The following entries cover 6 tantalum-doped crystals. Their gap between filled and empty levels and distance to the site's neighbours are calculated values, obtained with PBEsol in GPAW 26.7.0.

| crystal | crystal structure | defect | gap between filled and empty levels (eV) | mean distance to neighbours (Å) |
|---|---|---|---|---|
| NbCu3Se4 | P-42m | Ta-doped, −3% biaxial strain in the (001) plane, cell of 32 atoms | 1.17 | 2.6348 |
| TiSi2O6 | C222 | Ta-doped, cell of 36 atoms | 0.84 | 1.9016 |
| VCoNiSi3 | R3m | Ta-doped, cell of 24 atoms | 0.37 | 2.3798 |
| WO3 | P4/ncc | Ta-doped, cell of 32 atoms | 0.00 | 1.9804 |
| SiGe2Sn | P3m1 | Ta-doped, cell of 36 atoms | 0.00 | 2.4912 |
| WMoO6 | – | Ta-doped, sheet, cell of 32 atoms | 0.00 | 1.9316 |

Within this set, knowing the distance to the site's neighbours of a crystal says little about its gap between filled and empty levels.